**Maximum atomic spin moment and band gap in crystals that contain oxygen**

Here we look at 14 crystals that contain oxygen. The table shows their maximum atomic spin moment and band gap. We calculated these values with HSEsol, using VASP. Keep in mind how the structures were prepared. They were relaxed earlier with PBE. The average atomic mass is given for reference. It follows from the formula of each crystal.

```
crystal,structure,mean atomic mass (u),max. spin moment of an atom (μB),band gap (eV)
FeH4Cl2O2,C2/m,18.09,3.67,3.794
NiH4Cl2O2,C2/m,18.40,1.70,4.174
CoH4Cl2O2,Immm,18.43,2.71,4.471
Cr2CuO4,spinel,33.08,2.86,0.000
SrZrFe2O6,R32,38.65,4.10,3.614
NdAlO3,R-3c,43.84,2.84,5.000
CoGeSnO4,Pm,44.90,2.66,2.279
VWO4,P2_1/c,49.80,1.92,0.000
GdScO3,Pnma,50.04,6.86,5.997
NaGdO2,I4_1/amd,53.06,6.85,4.914
Ba2CaOsO6,Fm-3m,60.10,1.48,0.000
Ba2TaRuO6,P4/mmm,65.27,0.79,0.000
Ba2CdOsO6,Fm-3m,67.33,1.46,0.000
BaCo2Bi2O,P4/mmm,114.86,2.16,0.000
```

Let us start with the maximum atomic spin moment. GdScO3 has the largest maximum atomic spin moment in the table, at 6.86 μB. Ba2TaRuO6 has the smallest, at 0.79 μB. There is a tendency in the table. Crystals with a larger maximum atomic spin moment generally show a larger band gap. It holds for most crystals, but not necessarily for all. The trend has exceptions, and Cr2CuO4 and NiH4Cl2O2 are one example. Cr2CuO4 has a larger maximum atomic spin moment than NiH4Cl2O2 (2.86 μB versus 1.70 μB). Still, the band gap of Cr2CuO4 is smaller (0.000 eV versus 4.174 eV). Cr2CuO4 and NdAlO3 make an instructive pair. The maximum atomic spin moment is 2.86 μB for Cr2CuO4 and 2.84 μB for NdAlO3. The band gap, however, is 0.000 eV for Cr2CuO4 and 5.000 eV for NdAlO3. Not every crystal here has been made. Some exist only on paper, and calculations of this kind cannot tell us which ones can be.